The minimum direct gaps were calculated for 10 crystals that contain aluminium. The method is HSE06@PBE. The program is GPAW 26.7.0. All structures had been relaxed with r2SCAN first. That is a different method from the one used here. The mean atomic mass is not a calculated result. It follows from the formula.

```
crystal	structure	minimum direct gap (eV)	mean atomic mass (u)
Al2GaAs2P	P3m1	2.2	50.8
Mg3Zn3Al4N8	C2	3.4	27.2
AlInAsP	Pm	1.7	61.9
AlIn2Sb3	I-4m2	0.8	103.7
AlBN2	Cm	4.1	16.5
AlGa2Sb3	Pm	0.9	88.6
LaAl2BiO6	Imm2	5.0	49.8
AlAgTe2	I-42d	2.0	97.5
AlGa2InO6	R3	4.6	37.7
AlIn2P3	P3m1	1.9	58.3
```

The minimum direct gap is largest for LaAl2BiO6 (5.0 eV) and smallest for AlIn2Sb3 (0.8 eV). The minimum direct gap and the mean atomic mass tend to move in opposite directions. A larger minimum direct gap mostly goes with a lower mean atomic mass. Compare LaAl2BiO6 and Mg3Zn3Al4N8. LaAl2BiO6 has a larger minimum direct gap, 5.0 eV against 3.4 eV. Yet its mean atomic mass is higher, 49.8 u against 27.2 u.